The following table collects calculated volume per atom, density and band gap for 12 crystals that contain tellurium. We obtain them with PBE in CP2K. The calculations do not produce the mean atomic mass. It follows from the formula.

| crystal | structure | mean atomic mass (u) | volume per atom (Å³) | density (g/cm³) | band gap (eV) |
|---|---|---|---|---|---|
| Ge2TeS | P4/mmm | 76 | 24.14 | 5.24 | 0.00 |
| Sn2TeSe | R-3m | 111 | 30.62 | 6.02 | 0.00 |
| Pb3Te2Se | P-3m1 | 159 | 33.90 | 7.80 | 0.59 |
| GeSnTeSe | Cm | 99 | 28.95 | 5.71 | 0.19 |
| GeSnTeSe | R3m | 99 | 28.63 | 5.77 | 0.41 |
| ZrTeO4 | Cmmm | 47 | 14.22 | 5.50 | 1.33 |
| W3TeO12 | Pmmm | 54 | 13.94 | 6.49 | 0.85 |
| Bi2TeO2 | I4/mmm | 116 | 21.26 | 9.02 | 0.00 |
| SnPb2TeSe2 | P-3m1 | 136 | 31.08 | 7.29 | 0.27 |
| GeSnTe2 | Pm | 112 | 31.60 | 5.87 | 0.17 |
| GaBiTeO2 | I4mm | 88 | 18.29 | 7.96 | 0.00 |
| Ge4Sn3Te7 | C2/m | 110 | 30.07 | 6.07 | 0.17 |

Knowing the mean atomic mass of a crystal in this table tells us little about its band gap.